### Mean nearest-neighbour distance and surface energy of films that contain nickel

This table lists the mean nearest-neighbour distance and surface energy of 10 films that contain nickel. All values were calculated with MACE-MPA-0 in MACE 0.3.16.

| crystal | crystal structure | film | mean nearest-neighbour distance (Å) | surface energy (J/m²) |
|---|---|---|---|---|
| NiPdBi2(11-20) | P-3m1 | 6.4 Å | 2.6751 | 0.707 |
| Ni2Mo(110) | Immm | 8.4 Å | 2.5636 | 2.313 |
| Al2NiPt(110) | Pmmm | 6.4 Å | 2.5187 | 1.235 |
| SrNi2As2(101) | I4/mmm | 11.6 Å | 2.4829 | 0.659 |
| NiCu4(001) | C2/m | 5.4 Å | 2.4777 | 1.478 |
| Al4Ni3Pt(100) | Cmmm | 5.8 Å | 2.4480 | 1.904 |
| Al4Ni5Cu(101) | P4/mmm | 11.3 Å | 2.4479 | 2.333 |
| TiNiGe(010) | Pnma | 5.6 Å | 2.4186 | 2.034 |
| NiPtSi(110) | half-Heusler | 7.7 Å | 2.3565 | 1.471 |
| NiS(10-10) | NiAs type | 11.8 Å | 2.3464 | 0.535 |

In this table the surface energy and the mean nearest-neighbour distance show no clear relation. The surface energy ranges from 0.535 J/m² for NiS(10-10) to 2.333 J/m² for Al4Ni5Cu(101).